Computed mean nearest-neighbour distance and density of crystals that contain phosphorus

The table lists the mean nearest-neighbour distance and density of 12 crystals that contain phosphorus, which we calculate with PBEsol in VASP. The formula alone fixes the mean atomic mass, so the calculations do not affect it.

```
crystal      structure  mean nearest-neighbour distance (Å)  mean atomic mass (u)  density (g/cm³)
LaIrP           I4_1md                                 2.61                120.70            9.978
In6Sb3AsP2        Pmm2                                 2.68                 99.26            5.440
GeP2Te4          I-4m2                                 2.77                 92.14            6.020
In5As3P2            C2                                 2.58                 86.08            5.273
SrPd2P2         I4/mmm                                 2.52                 72.48            7.014
Co2Sb2PS            Pm                                 2.31                 70.74            7.238
Al3GaSb3P           Pm                                 2.52                 68.37            4.258
Ca3Cu3SbAsP        P-6                                 2.70                 59.84            5.263
Mg3Sb2As2P2       Cmm2                                 2.65                 58.69            3.680
AlB2SbAsP           Cm                                 2.14                 46.04            4.401
NaTi2PC           P4mm                                 2.23                 32.34            2.870
B3AsPN              Cm                                 1.75                 25.39            4.090
```

A higher mean atomic mass tends to go with a higher density in this set. An exception is In6Sb3AsP2, whose mean atomic mass of 99.26 u is higher than that of Co2Sb2PS (70.74 u), while its density, 5.440 g/cm³, is lower than that of Co2Sb2PS, 7.238 g/cm³.

In6Sb3AsP2 has heavier atoms than Co2Sb2PS, yet it is less dense. Each atom occupies 30.3 Å³ on average, compared with 16.2 Å³ in Co2Sb2PS, and this accounts for the difference. The table places LaIrP at the top in density, with 9.978 g/cm³, and NaTi2PC at the bottom, with 2.870 g/cm³.

Whether all of these crystals can be made lies beyond what such calculations show, and some are known only on paper.